We use Quantum ESPRESSO 7.5 to calculate, with PBEsol, the mean nearest-neighbour distance and formation energy of 8 crystals of space group Amm2. The table collects the results.

| crystal | mean nearest-neighbour distance (Å) | formation energy (eV/atom) |
|---|---|---|
| Sr3Ca3Au2Hg2 | 3.1635 | −0.57 |
| KLaTi2O6 | 2.0778 | −3.17 |
| TiAl2CoNi2 | 2.4167 | −0.45 |
| FeNi2MoP2 | 2.2407 | −0.59 |
| ScNbPb2O6 | 2.0327 | −2.35 |
| Hf3Ti3Al2Pt | 2.7255 | −0.41 |
| Hf3Ti3Si4 | 2.5505 | −0.82 |
| SrCa3Zn2P4 | 2.4592 | −0.83 |

Sr3Ca3Au2Hg2 has the largest mean nearest-neighbour distance in the table, 3.1635 Å, and ScNbPb2O6 has the smallest mean nearest-neighbour distance, 2.0327 Å. Where the formation energy is higher, the mean nearest-neighbour distance tends to be larger too. The tendency fails for TiAl2CoNi2 against Hf3Ti3Si4: the formation energy of TiAl2CoNi2 is higher (−0.45 eV/atom versus −0.82 eV/atom), and still its mean nearest-neighbour distance is smaller (2.4167 Å versus 2.5505 Å).